### Crystals of space group R-3m: formation energy and volume per atom

Here we compare formation energy and volume per atom for 9 crystals of space group R-3m. The values come from calculations with SevenNet-l3i5, run in SevenNet.

<table>
<tr><th>crystal</th><th>formation energy (eV/atom)</th><th>volume per atom (Å³)</th></tr>
<tr><td>Zr5Al2C3</td><td>-0.7295</td><td>16.679</td></tr>
<tr><td>KYF4</td><td>-3.7470</td><td>16.550</td></tr>
<tr><td>GaCu2Ag4Si</td><td>0.1071</td><td>15.870</td></tr>
<tr><td>SrCa3O4</td><td>-2.8816</td><td>15.020</td></tr>
<tr><td>CuIr</td><td>0.1260</td><td>13.622</td></tr>
<tr><td>Cu3Ru2</td><td>0.1492</td><td>13.021</td></tr>
<tr><td>ScCuF4</td><td>-2.8448</td><td>12.148</td></tr>
<tr><td>ZrNb3C4</td><td>-0.6282</td><td>11.824</td></tr>
<tr><td>HfTaO4</td><td>-2.8942</td><td>10.693</td></tr>
</table>

The highest formation energy belongs to Cu3Ru2 (0.1492 eV/atom). The lowest formation energy belongs to KYF4 (-3.7470 eV/atom). Knowing the formation energy of a crystal here does not help predict its volume per atom. A similar formation energy does not mean a similar volume per atom. SrCa3O4 and HfTaO4 show this: -2.8816 eV/atom and -2.8942 eV/atom, but 15.020 Å³ and 10.693 Å³. A mean formation energy of -0.6156 eV/atom holds for the 4 crystals that contain copper. The remaining crystals average -2.1761 eV/atom.